### Mean nearest-neighbour distance, Young's modulus and maximum zone-centre phonon frequency without LO shift computed for crystals that contain nickel

We used UPET 0.3.1 with PET-OMat-S to calculate the mean nearest-neighbour distance, Young's modulus and maximum zone-centre phonon frequency without LO shift of 15 crystals that contain nickel, and the table summarizes what came out.

| crystal | structure | mean nearest-neighbour distance (Å) | Young's modulus (GPa) | max. phonon at Γ, no LO shift (cm⁻¹) |
|---|---|---|---|---|
| MnNiTe2 | R-3m | 2.73 | 70 | 159.8 |
| Zr2InNiAu | Cmmm | 2.70 | 133 | 241.7 |
| In2NiAu | P2/m | 2.70 | 78 | 209.6 |
| FeNiPtMo | P4mm | 2.60 | 262 | 243.5 |
| Al8Ni6CuPt | Pmmm | 2.51 | 166 | 367.5 |
| Fe7CoNi5Pt | P4mm | 2.50 | 221 | 278.7 |
| Fe3Ni5 | Pmm2 | 2.48 | 207 | 293.9 |
| Hf2NbNiSi4 | Pm | 2.47 | 140 | 448.8 |
| Ti4NiPt3Si8 | Pm | 2.44 | 124 | 435.8 |
| Mn2Fe5Ni | Amm2 | 2.44 | 171 | 304.3 |
| NiPd3Si3Ge | Pm | 2.41 | 132 | 373.2 |
| Co3NiSb3As5 | Pm | 2.41 | 124 | 293.7 |
| NiRuSi2 | Pmn2_1 | 2.36 | 248 | 468.9 |
| Ni4Pt3RuSi8 | Pm | 2.34 | 160 | 466.4 |
| MnNiF4 | Cmmm | 2.05 | 92 | 483.4 |

Across the table, the maximum zone-centre phonon frequency without LO shift ranges from 159.8 cm⁻¹ for MnNiTe2 to 483.4 cm⁻¹ for MnNiF4. On the whole, crystals with a higher maximum zone-centre phonon frequency without LO shift tend to have a smaller mean nearest-neighbour distance, although the trend is not without exceptions. Hf2NbNiSi4 and Co3NiSb3As5 run against this tendency. Although the maximum zone-centre phonon frequency without LO shift of Hf2NbNiSi4 is higher, 448.8 cm⁻¹ as against 293.7 cm⁻¹, its mean nearest-neighbour distance (2.47 Å) is larger than that of Co3NiSb3As5 (2.41 Å). Al8Ni6CuPt and Fe3Ni5 also go against the tendency: Al8Ni6CuPt has the higher maximum zone-centre phonon frequency without LO shift (367.5 cm⁻¹ against 293.9 cm⁻¹), yet its mean nearest-neighbour distance is larger than that of Fe3Ni5 (2.51 Å against 2.48 Å).